Values: density of states near the Fermi level and work function of 15 films with (11-20) faces, obtained from WC calculations run in Quantum ESPRESSO 7.5. Each structure was first relaxed with PBEsol.

```
crystal           crystal structure                     film  DOS within 0.2 eV of the Fermi level (states/eV per atom)  work function (eV)
LuScPCl(11-20)                  R3m                    7.6 Å                                                      0.551                3.17
Al3Cd2B10(11-20)                  –   8 Å, Cd at the surface                                                      0.230                4.37
TiN(11-20)                  WC type                   10.1 Å                                                      0.697                3.65
Cs2TiPCl(11-20)               P-6m2                    8.5 Å                                                      0.493                1.94
LaHg2(11-20)                 P6/mmm                   12.5 Å                                                      0.860                3.90
TaP(11-20)                  WC type                   11.5 Å                                                      0.432                4.22
ZrHf(11-20)                 WC type                    4.8 Å                                                      1.254                3.38
NaMoO2(11-20)                  R-3m                    8.5 Å                                                      0.366                2.42
YB2(11-20)                        –   10 Å, Y at the surface                                                      0.479                3.01
TaNbC(11-20)                   P3m1                    9.3 Å                                                      0.589                3.53
MoP(11-20)                  WC type                   11.2 Å                                                      0.715                4.62
Zr2CN(11-20)                   R-3m                    9.8 Å                                                      0.396                3.10
Ca2N(11-20)                    R-3m                    5.3 Å                                                      0.613                2.41
AlB2(11-20)                       –   8 Å, Al at the surface                                                      0.191                4.92
Y2HfB6(11-20)                     –  10 Å, Hf at the surface                                                      0.554                4.24
```

In this table, density of states near the Fermi level and work function show no clear relation. Averaged over the 4 crystals that contain boron, the density of states near the Fermi level is 0.363 states/eV per atom, against 0.633 states/eV per atom for the remainder.